Calculated distance to the site's neighbours, density of states near the Fermi level and change in volume per atom of point defects in crystals that contain aluminium

The distance to the site's neighbours, density of states near the Fermi level and change in volume per atom shown below were not measured but calculated, with r2SCAN in VASP, for 8 point defects in crystals that contain aluminium.

| crystal | crystal structure | defect | mean distance to neighbours (Å) | DOS within 0.4 eV of the Fermi level (states/eV per atom) | change in volume (%) |
|---|---|---|---|---|---|
| ThAlRh | P-62m | 16.7% Zn | 2.8176 | 0.64 | −0.3 |
| BaAl9Fe2 | P6/mmm | 16.7% Au | 2.6077 | 0.41 | 2.1 |
| Al4RhRu3 | Im-3m | Pt-doped, cell of 32 atoms | 2.6156 | 0.60 | 0.3 |
| AlGa5PN5 | P3m1 | 20% O | 2.0410 | 0.12 | 3.0 |
| AlIr | CsCl type | Pt-doped, cell of 32 atoms | 2.6109 | 0.39 | 0.5 |
| Ti2AlC | P6_3/mmc | 12.5% Ge | 2.9492 | 0.35 | −0.5 |
| TiAl3 | I4/mmm | 25% V | 2.7586 | 0.38 | −1.8 |
| Al4CoNiRu2 | Cmmm | 25% Ir | 2.7135 | 0.38 | 0.2 |

- Reading down the column, we find that the change in volume per atom is largest for AlGa5PN5 with 20% O, at 3.0 %, and smallest for TiAl3 with 25% V, at −1.8 %.
- There is a clear inverse trend between the distance to the site's neighbours and the change in volume per atom. On the whole, the crystals with a larger distance to the site's neighbours show a smaller change in volume per atom.
- An exception can be found in ThAlRh with 16.7% Zn and TiAl3 with 25% V. With 2.8176 Å, ThAlRh with 16.7% Zn has a larger distance to the site's neighbours than TiAl3 with 25% V with 2.7586 Å, yet its change in volume per atom (−0.3 %) is larger than the change in volume per atom of TiAl3 with 25% V (−1.8 %).